**Minimum direct gaps of crystals of space group P3m1: Calculated Values**

Calculated with G0W0@PBEsol in VASP, the minimum direct gaps of 6 crystals of space group P3m1 are collected in the table below. Structures come from a prior relaxation with PBE+D3(BJ). No calculation enters the mean atomic mass, which the formula alone fixes.

| crystal | mean atomic mass (u) | minimum direct gap (eV) |
|---|---|---|
| Ga3InSe4 | 80 | 1.25 |
| Mo2SeS3 | 61 | 1.75 |
| In4Se3S | 91 | 0.88 |
| Mo2TeS3 | 69 | 1.38 |
| ScGaS3 | 42 | 2.41 |
| Al4Se3S | 47 | 3.17 |

- In most pairs, the crystal with the larger minimum direct gap has the lower mean atomic mass.
- Al4Se3S and ScGaS3 run against this tendency: Al4Se3S has the larger minimum direct gap (3.17 eV against 2.41 eV), yet its mean atomic mass is higher, 47 u against 42 u.
- At 3.17 eV, the minimum direct gap of Al4Se3S is the largest in the set, and at 0.88 eV, that of In4Se3S is the smallest.